The table lists formation energy, density and mean nearest-neighbour distance for 9 crystals that contain tellurium, calculated with PET-OMat-S in UPET.

| crystal | formation energy (eV/atom) | density (g/cm³) | mean nearest-neighbour distance (Å) |
|---|---|---|---|
| BaMgTeSe (R3m) | -1.372 | 4.83 | 3.05 |
| Ge2Sb2Te3S2 (Cm) | -0.084 | 5.08 | 2.63 |
| BaZrTe3 (P6_3/mmc) | -1.177 | 5.78 | 3.11 |
| LiScTe2 (R-3m) | -1.185 | 4.87 | 2.96 |
| GaIn2Te3 (C2/m) | -0.268 | 6.37 | 3.07 |
| Y3CuTeSeS3 (P-6) | -1.258 | 3.25 | 2.48 |
| Li2GaPTe (P4/mmm) | -0.476 | 3.97 | 2.57 |
| Pb2TeSe (P4/mmm) | -0.463 | 7.84 | 3.20 |
| Rb2HfCdTe4 (P-6m2) | -0.576 | 4.73 | 2.99 |

Mean nearest-neighbour distance and density tend to move together here. Crystals with a larger mean nearest-neighbour distance mostly show a higher density. The tendency does not hold for BaMgTeSe compared with Ge2Sb2Te3S2. With mean nearest-neighbour distance values of 3.05 Å and 2.63 Å, their densities are 4.83 g/cm³ and 5.08 g/cm³, so the density of BaMgTeSe is lower. The highest density in the table belongs to Pb2TeSe (7.84 g/cm³), the lowest to Y3CuTeSeS3 (3.25 g/cm³).